This table shows the mean nearest-neighbour distance and effective electron mass of 11 single layers. None of the values is measured: all were calculated in Quantum ESPRESSO 7.5 with PBE.

```
crystal      mean nearest-neighbour distance (Å)  electron mass (mₑ)
BiSbTe3                                   3.0810                0.09
Bi2Se3                                    2.9233                0.11
MnI2                                      2.9142                0.96
MnBi2Te2Se2                               2.8891                0.11
InTe                                      2.8546                0.14
CdBr2                                     2.8248                0.38
HfSe2                                     2.6884                0.34
ZrHfSe2S2                                 2.6043                0.41
ZnCl2                                     2.4883                0.44
FeCl3                                     2.3965                2.25
GePbO2                                    2.0017                0.75
```

Crystals with a larger effective electron mass tend to have a smaller mean nearest-neighbour distance. MnI2 and HfSe2 are one example that goes against this tendency. MnI2 has the larger effective electron mass (0.96 mₑ against 0.34 mₑ), but its mean nearest-neighbour distance is larger: 2.9142 Å against 2.6884 Å. If we take the 3 crystals that contain bismuth, their mean effective electron mass is 0.10 mₑ. For the remaining crystals it is 0.71 mₑ.